The table gives mean nearest-neighbour distance and minimum direct gap for 12 crystals that contain silicon, calculated with r2SCAN+rVV10 in VASP. Mean atomic mass is taken from the formula rather than calculated.

```json
[
  {"crystal": "SiSeS", "structure": "P3m1", "mean atomic mass (u)": 46, "mean nearest-neighbour distance (Å)": 2.372, "minimum direct gap (eV)": 1.8},
  {"crystal": "Si2GeSn", "structure": "P-4m2", "mean atomic mass (u)": 62, "mean nearest-neighbour distance (Å)": 2.472, "minimum direct gap (eV)": 0.4},
  {"crystal": "Si3Ge", "structure": "R3m", "mean atomic mass (u)": 39, "mean nearest-neighbour distance (Å)": 2.361, "minimum direct gap (eV)": 1.5},
  {"crystal": "SiC", "structure": "Imm2", "mean atomic mass (u)": 20, "mean nearest-neighbour distance (Å)": 1.750, "minimum direct gap (eV)": 1.9},
  {"crystal": "SiS2", "structure": "Ibam", "mean atomic mass (u)": 31, "mean nearest-neighbour distance (Å)": 2.131, "minimum direct gap (eV)": 3.4},
  {"crystal": "SiC2N4", "structure": "Pn-3m", "mean atomic mass (u)": 15, "mean nearest-neighbour distance (Å)": 1.269, "minimum direct gap (eV)": 4.8},
  {"crystal": "SiGe", "structure": "P-3m1", "mean atomic mass (u)": 50, "mean nearest-neighbour distance (Å)": 2.394, "minimum direct gap (eV)": 0.4},
  {"crystal": "SiTe2", "structure": "P2_1/c", "mean atomic mass (u)": 94, "mean nearest-neighbour distance (Å)": 2.519, "minimum direct gap (eV)": 1.5},
  {"crystal": "SiGe3", "structure": "P-3m1", "mean atomic mass (u)": 61, "mean nearest-neighbour distance (Å)": 2.405, "minimum direct gap (eV)": 0.6},
  {"crystal": "ZrSiO4", "structure": "I-4m2", "mean atomic mass (u)": 31, "mean nearest-neighbour distance (Å)": 1.825, "minimum direct gap (eV)": 3.8},
  {"crystal": "CrSi2", "structure": "P6_422", "mean atomic mass (u)": 36, "mean nearest-neighbour distance (Å)": 2.450, "minimum direct gap (eV)": 0.8},
  {"crystal": "SiGe3", "structure": "Imm2", "mean atomic mass (u)": 61, "mean nearest-neighbour distance (Å)": 2.395, "minimum direct gap (eV)": 0.4}
]
```

On the whole, the mean atomic mass is higher where the mean nearest-neighbour distance is larger. Not every pair follows the tendency. CrSi2 has a larger mean nearest-neighbour distance than SiGe (2.450 Å and 2.394 Å), but its mean atomic mass is lower (36 u and 50 u).

Si2GeSn (2.472 Å) and SiTe2 (2.519 Å) are close in mean nearest-neighbour distance, yet their mean atomic mass values, 62 u and 94 u, differ clearly. Of the crystals listed, SiTe2 has the largest mean nearest-neighbour distance (2.519 Å). The smallest belongs to SiC2N4 (1.269 Å).